This table lists 9 crystals that contain silicon. For each one it gives the elastic constant C12 and mean nearest-neighbour distance. All values were calculated with PBE in CP2K.

| crystal | structure | C12 (GPa) | mean nearest-neighbour distance (Å) |
|---|---|---|---|
| FeCo2Si | Heusler | 162 | 2.44 |
| CoIr2Si6 | I4/mmm | 127 | 2.40 |
| HfNiSi | half-Heusler | 101 | 2.50 |
| SiPbC2 | I-42d | 81 | 2.01 |
| SiPbC2 | P6_3mc | 74 | 1.98 |
| ZrSiCN | P4/mmm | 63 | 2.17 |
| HfSiO4 | I4_1/amd | 61 | 1.72 |
| SiPb | zinc blende | 30 | 2.74 |
| ZnHgSiTe4 | I-4 | 13 | 2.63 |

For the elastic constant C12, the two ends are FeCo2Si at 162 GPa and ZnHgSiTe4 at 13 GPa. What about the elastic constant C12 and the mean nearest-neighbour distance? In this table I don't see a clear link between them.